Comparison of Young's modulus, transverse speed of sound and density across elemental crystals

For 12 elemental crystals, we calculated the Young's modulus, transverse speed of sound and density with r2SCAN in GPAW, and the results are collected below.

```
crystal  structure  Young's modulus (GPa)  transverse speed of sound (km/s)  density (g/cm³)
C          diamond                   1178                              12.5              3.5
Si            Ia-3                    179                               5.5              2.5
Ru             hcp                    508                               4.1             12.4
Ni             fcc                    283                               3.4              9.2
Ti             hcp                    137                               3.4              4.6
Ir             fcc                    576                               3.2             22.4
Fe             bcc                    183                               3.0              7.8
Zr          P6/mmm                    130                               2.8              6.6
Zr             fcc                     89                               2.3              6.5
Ge           Pm-3m                     82                               2.2              6.3
Au          I4/mmm                     58                               1.0             18.2
Tl             bcc                     15                               0.7             11.4
```

There is a general tendency here: where the transverse speed of sound is higher, the Young's modulus is usually higher as well. One exception is Si against Ir: Si has the higher transverse speed of sound (5.5 km/s against 3.2 km/s), yet its Young's modulus is lower, at 179 GPa compared with 576 GPa.